**A comparison of maximum gap near the Fermi level and defect formation energy across point defects in crystals that contain oxygen**

This section turns to 13 point defects in crystals that contain oxygen, whose maximum gap near the Fermi level and defect formation energy were computed with r2SCAN as implemented in the unnamed code and are listed in the table that follows.

```
crystal,crystal structure,defect,max. gap near the Fermi level (eV),defect formation energy (eV)
Mg2ZnCdO4,P4/mmm,"Cd-on-Zn antisite, cell of 32 atoms",1.014,0.584
Al2Ga2GeO8,C2/m,"Ge interstitial, cell of 27 atoms",1.552,5.254
ThSeO,P4/nmm,"Se vacancy, cell of 23 atoms",1.645,4.305
MgZn2O3,P3m1,"H interstitial, cell of 37 atoms",1.666,1.707
Os3Sn15O14,Cm,"O vacancy (site 6 of 10), cell of 31 atoms",1.719,3.810
Ta2O5,Cm,"Ta interstitial, cell of 43 atoms",2.070,2.408
K2O,antifluorite,"K vacancy, cell of 47 atoms",2.244,1.935
SnO2,P3_221,"O vacancy, cell of 26 atoms",2.524,0.171
Ba2LaNbO6,I4/m,"Ba-on-La antisite, cell of 40 atoms",3.607,5.024
NaLiNb2O6,R3,"Na-on-Li antisite, cell of 40 atoms",3.659,0.300
ScZrTaO6,P4_2nm,"Zr-on-Ta antisite, cell of 36 atoms",3.981,1.377
BaSnP2O8,C2/m,"O vacancy (site 2 of 3), cell of 35 atoms",4.106,4.228
Al2O3,R-3c,"O interstitial, cell of 41 atoms",5.766,9.514
```

The highest defect formation energy in the table is found for the O interstitial in Al2O3, namely 9.514 eV, and the lowest for the O vacancy in SnO2, namely 0.171 eV. No clear relation between the defect formation energy and the maximum gap near the Fermi level emerges from these results. Although the defect formation energy of the Se vacancy in ThSeO (4.305 eV) is almost identical to that of the O vacancy in BaSnP2O8 (4.228 eV), the two differ markedly in maximum gap near the Fermi level, with 1.645 eV against 4.106 eV.

Here the defects carry no charge, and their energies are defined with respect to atoms exchanged with the pure elements.